Crystals with the cubic perovskite structure that contain chlorine: computed lattice parameter a and longitudinal speed of sound

This table holds 7 crystals with the cubic perovskite structure that contain chlorine. Its columns give the lattice parameter a and longitudinal speed of sound. All values came from PBEsol calculations in GPAW 26.7.0.

```
crystal,a (Å),longitudinal speed of sound (km/s)
CsPbCl3,5.6043,3.041
KPbCl3,5.5830,3.321
CsSnCl3,5.4948,3.371
CsHgCl3,5.2766,3.204
CsGeCl3,5.1976,3.846
CsCdCl3,5.1968,3.746
CsGaCl3,5.0957,3.885
```

- A higher longitudinal speed of sound generally went with a smaller lattice parameter a. This was a tendency, not a strict rule.
- Compare KPbCl3 with CsHgCl3. The longitudinal speed of sound of KPbCl3 was 3.321 km/s, that of CsHgCl3 was 3.204 km/s. The lattice parameter a came to 5.5830 Å and 5.2766 Å. So the lattice parameter a of KPbCl3 was larger, against the tendency.
- We followed one group downward: CsGeCl3 3.846 km/s, CsSnCl3 3.371 km/s, CsPbCl3 3.041 km/s. The longitudinal speed of sound dropped at each step.
- The longitudinal speed of sound was highest for CsGaCl3 (3.885 km/s) and lowest for CsPbCl3 (3.041 km/s).